### Table of maximum shift of a host atom, gap between filled and empty levels and outward shift of the neighbours for point defects in crystals that contain oxygen

For each of the 9 point defects in crystals that contain oxygen below, the maximum shift of a host atom, gap between filled and empty levels and outward shift of the neighbours were calculated with r2SCAN+D4, using the unnamed code.

| crystal | crystal structure | defect | max. shift of a host atom (Å) | gap between filled and empty levels (eV) | mean outward shift of neighbours (Å) |
|---|---|---|---|---|---|
| LaAgO2 | P6_3/mmc | O vacancy, cell of 31 atoms | 0.349 | 1.81 | −0.35 |
| In4AsPO10 | P1 | O vacancy (site 6 of 10), cell of 31 atoms | 0.385 | 2.37 | −0.15 |
| Mg2Zn5O7 | R3m | O vacancy (site 6 of 7), cell of 41 atoms | 0.184 | 1.23 | −0.14 |
| Ba2LaSbO6 | R-3 | Sb-on-La antisite, cell of 40 atoms | 0.143 | 2.91 | −0.08 |
| InGaZnO4 | Imma | O vacancy (next to 2 Ga, 1 In and 1 Zn), cell of 27 atoms | 0.729 | 1.86 | −0.08 |
| Ba2BiSbCl2O4 | Amm2 | Cl vacancy (21-fold site), cell of 29 atoms | 0.043 | 0.58 | 0.00 |
| AgCNO | Cmcm | C-on-N antisite, cell of 32 atoms | 0.242 | 0.53 | 0.04 |
| ThSiO4 | I4_1/amd | Th vacancy, cell of 35 atoms | 0.118 | 0.29 | 0.09 |
| K2O | antifluorite | K vacancy, cell of 47 atoms | 0.259 | 0.00 | 0.23 |

There is a broad tendency for the gap between filled and empty levels to fall as the outward shift of the neighbours rises, with some exceptions. The tendency does not hold for the Sb-on-La antisite in Ba2LaSbO6 and the O vacancy in LaAgO2. Although the Sb-on-La antisite in Ba2LaSbO6 has a larger outward shift of the neighbours (−0.08 Å, against −0.35 Å for the O vacancy in LaAgO2), its gap between filled and empty levels of 2.91 eV is larger than the 1.81 eV of the O vacancy in LaAgO2. Of the crystals listed, the K vacancy in K2O has the largest outward shift of the neighbours (0.23 Å) and the O vacancy in LaAgO2 the smallest (−0.35 Å).